### Overview of elastic constant C44, heat capacity at 300 K and mean nearest-neighbour distance for crystals of space group P3m1

The table below gives the elastic constant C44, heat capacity at 300 K and mean nearest-neighbour distance of 10 crystals of space group P3m1, all calculated with PBEsol in VASP 6.6.1.

| crystal | C44 (GPa) | isobaric heat capacity at 300 K (J/(K·mol of atoms)) | mean nearest-neighbour distance (Å) |
|---|---|---|---|
| Al2PN | 48.84 | 19.0 | 2.0250 |
| MgHg2Te3 | 10.68 | 24.2 | 2.8057 |
| Al2GaP3 | 42.28 | 21.1 | 2.3626 |
| In4SbAs3 | 19.60 | 24.0 | 2.6610 |
| AlGa3P4 | 40.27 | 21.6 | 2.3555 |
| Al2GaSb3 | 26.11 | 23.2 | 2.6589 |
| CdHgTeSe | 11.34 | 24.4 | 2.6983 |
| Si7Sn | 40.69 | 20.8 | 2.3827 |
| GaAlAs2 | 32.31 | 22.7 | 2.4530 |
| Al2GaAs3 | 35.73 | 22.5 | 2.4563 |

Broadly, the higher the elastic constant C44, the lower the heat capacity at 300 K, though the rule is not strict. There are exceptions, such as Al2GaP3 compared with Si7Sn. The elastic constant C44 is higher for Al2GaP3, at 42.28 GPa rather than 40.69 GPa, and yet the heat capacity at 300 K is higher, at 21.1 J/(K·mol of atoms) rather than 20.8 J/(K·mol of atoms).

Going down the group in the series Al2GaP3 21.1 J/(K·mol of atoms), Al2GaAs3 22.5 J/(K·mol of atoms), Al2GaSb3 23.2 J/(K·mol of atoms), the heat capacity at 300 K rises at every step. The heat capacity at 300 K is highest for CdHgTeSe, at 24.4 J/(K·mol of atoms), and lowest for Al2PN, at 19.0 J/(K·mol of atoms).